What this table holds is the Poisson's ratio, volume per atom and transverse speed of sound of 15 crystals that contain magnesium. None of it is measured: every value comes from SevenNet-0 calculations run in SevenNet 0.13.0.

| crystal | Poisson's ratio | volume per atom (Å³) | transverse speed of sound (km/s) |
|---|---|---|---|
| MgHgBi (half-Heusler) | 0.46 | 28.8 | 0.6 |
| MgZnSn2As4 (Aem2) | 0.35 | 27.6 | 1.8 |
| MgGeAs2 (I-42d) | 0.36 | 25.5 | 1.9 |
| Mg2Cu3O5 (Imm2) | 0.39 | 11.0 | 2.0 |
| Mg2Cu3O5 (I-4m2) | 0.41 | 11.8 | 2.1 |
| Mg2Cu3O5 (R3m) | 0.41 | 11.9 | 2.2 |
| Li4Mg2Sn2SeS7 (P1) | 0.31 | 23.3 | 2.3 |
| MgPdO2 (Pmna) | 0.39 | 12.5 | 2.3 |
| Mg3CdH8 (Cmmm) | 0.32 | 10.2 | 2.6 |
| Mg5Sn2O7 (C2/m) | 0.25 | 12.9 | 3.0 |
| Rb3NaMg4F12 (Im-3m) | 0.26 | 13.7 | 3.2 |
| MgZnO2 (P-4m2) | 0.34 | 12.4 | 3.2 |
| MgCuO3 (R-3) | 0.34 | 10.0 | 3.3 |
| Mg5Cu2O7 (C2/m) | 0.36 | 9.6 | 3.4 |
| MgZrAl2O6 (P4/mmm) | 0.28 | 9.8 | 4.8 |

Looking across the table, a larger volume per atom tends to come with a lower transverse speed of sound. The tendency does not hold for every pair. Rb3NaMg4F12 has the larger volume per atom (13.7 Å³ against 11.0 Å³ for Mg2Cu3O5 (Imm2)), yet its transverse speed of sound of 3.2 km/s is higher than that of Mg2Cu3O5 (Imm2), at 2.0 km/s.